**Calculated distance to the site's neighbours and change in volume per atom of point defects in crystals that contain aluminium**

The table lists the distance to the site's neighbours and change in volume per atom of 10 point defects in crystals that contain aluminium, all calculated with r2SCAN in VASP.

| crystal | crystal structure | defect | mean distance to neighbours (Å) | change in volume (%) |
|---|---|---|---|---|
| Al3InNi4 | Im-3m | Ga-doped, cell of 32 atoms | 2.45 | -1.80 |
| Al2AsP | Cm | Sn-doped, cell of 36 atoms | 2.57 | 0.98 |
| Al2InN3 | P3m1 | 25% Sn | 2.09 | 0.41 |
| Nb3Al | Pm-3n | Ta-doped, cell of 32 atoms | 3.00 | 0.06 |
| ScAlN2 | Cm | Si-doped, cell of 36 atoms | 1.75 | -1.64 |
| Ti2AlN | P6_3/mmc | 12.5% Ga | 2.89 | -0.14 |
| GaAlN2 | P3m1 | Mg-doped, cell of 32 atoms | 2.03 | 1.44 |
| AlGaInAs3 | P3m1 | 25% Si | 2.45 | 0.34 |
| Sc3AlInN5 | Cm | Hf-doped, cell of 30 atoms | 2.21 | 0.15 |
| Al2GaInSb4 | Cm | Pb-doped, cell of 32 atoms | 2.94 | 1.22 |

Between the distance to the site's neighbours and the change in volume per atom, no clear relation can be seen in these results. The 3 crystals that contain gallium have a mean change in volume per atom of 1.00 %, the others one of -0.28 %.